Table of density of states near the Fermi level, defect formation energy and maximum shift of a host atom for point defects in crystals that contain boron

For 9 point defects in crystals that contain boron, the density of states near the Fermi level, defect formation energy and maximum shift of a host atom were calculated with PBEsol in VASP 6.6.1 and collected in the table below.

| crystal | crystal structure | defect | DOS within 0.4 eV of the Fermi level (states/eV per atom) | defect formation energy (eV) | max. shift of a host atom (Å) |
|---|---|---|---|---|---|
| ScBC | P6_3/mmc | B vacancy, cell of 23 atoms | 0.219 | 2.5 | 0.083 |
| CoNiB2 | Amm2 | C interstitial, cell of 25 atoms | 0.432 | 4.3 | 0.291 |
| PtRh5B6 | R32 | Rh vacancy (site 2 of 2), cell of 23 atoms | 0.291 | 3.0 | 0.090 |
| CeB6 | Pm-3m | Ce vacancy, cell of 27 atoms | 0.533 | 1.2 | 0.009 |
| NbB2 | P6/mmm | H interstitial, cell of 25 atoms | 0.319 | 2.1 | 0.045 |
| RuReB4 | P-6m2 | C interstitial, cell of 25 atoms | 0.234 | 5.5 | 0.849 |
| CaRh2B2 | Fddd | Ca-on-Rh antisite, cell of 30 atoms | 0.324 | 4.4 | 0.694 |
| YB2C2 | P4/mbm | B vacancy, cell of 39 atoms | 0.154 | 3.1 | 0.213 |
| RuB2 | Pmmn | B interstitial, cell of 25 atoms | 0.277 | 3.3 | 0.144 |

The maximum shift of a host atom ranged from 0.009 Å for the Ce vacancy in CeB6 to 0.849 Å for the C interstitial in RuReB4. In most pairs of crystals, the one with the larger maximum shift of a host atom also had the higher defect formation energy. Not every pair followed it. The B vacancy in YB2C2 had a larger maximum shift of a host atom than the B interstitial in RuB2 (0.213 Å against 0.144 Å), but a defect formation energy of 3.1 eV, which was lower than the 3.3 eV of the B interstitial in RuB2. Each defect was neutral, and its energy was referenced to the pure elements with which atoms were exchanged.